This table covers 10 crystals that contain hydrogen. Their shear modulus and elastic constant C11 were calculated with PET-OMat-S using UPET.

```
crystal,structure,shear modulus (GPa),C11 (GPa)
ZrH2,I4/mmm,23.9,218
BaTiCuH6,F-43m,13.7,52
VH2,fluorite,75.4,262
Mg3H2Cl4,I4/mmm,13.9,50
Mg3AsH3,Pm-3m,34.1,102
BaGaCuH6,F-43m,21.0,65
SrLiTiH6,F-43m,21.2,64
Mg3PH3,Pm-3m,37.5,112
LiIn2H6,P321,9.2,37
ThV2H2,P6/mmm,48.2,127
```

Of the crystals listed, VH2 has the highest shear modulus, 75.4 GPa, and LiIn2H6 the lowest, 9.2 GPa. In most cases, a crystal whose elastic constant C11 is higher also has a higher shear modulus. Compared with Mg3PH3, ZrH2 has a higher elastic constant C11, 218 GPa against 112 GPa. Even so, its shear modulus of 23.9 GPa is lower than that of Mg3PH3, 37.5 GPa.

Whether each of these crystals can actually be made is not shown by such calculations. Some of them exist only on paper.